The table lists the Drude plasma energy, formation energy, mean nearest-neighbour distance and density of states near the Fermi level of 8 crystals of two elements. All values were calculated with PBEsol in VASP.

```
crystal             Drude plasma energy (eV)  formation energy (eV/atom)  mean nearest-neighbour distance (Å)  DOS within 0.2 eV of the Fermi level (states/eV per atom)
ZrSi2 (Fddd)                             5.4                      −0.668                               2.6466                                                        0.3
NiCu3 (I4/mmm)                           6.2                       0.010                               2.4917                                                        0.4
LaPb3 (Cu3Au type)                       6.6                      −0.493                               3.4514                                                        0.7
TiCu2 (P6/mmm)                           5.1                      −0.120                               2.4539                                                        0.7
CoPd (P-3m1)                             6.2                       0.054                               2.4902                                                        0.8
Cu2Ru (Immm)                             6.4                       0.321                               2.4753                                                        1.0
CuRu3 (P4/mmm)                           7.1                       0.241                               2.6202                                                        1.2
TaNb3 (P4/mmm)                           8.7                      −0.005                               2.8312                                                        1.5
```

When the crystals are compared, a higher Drude plasma energy is usually matched by a higher density of states near the Fermi level. One exception is NiCu3 compared with TiCu2: NiCu3 has the higher Drude plasma energy of the two (6.2 eV against 5.1 eV), yet its density of states near the Fermi level is lower (0.4 states/eV per atom against 0.7 states/eV per atom). At the top of the range in Drude plasma energy stands TaNb3, with 8.7 eV. At the bottom stands TiCu2, with 5.1 eV.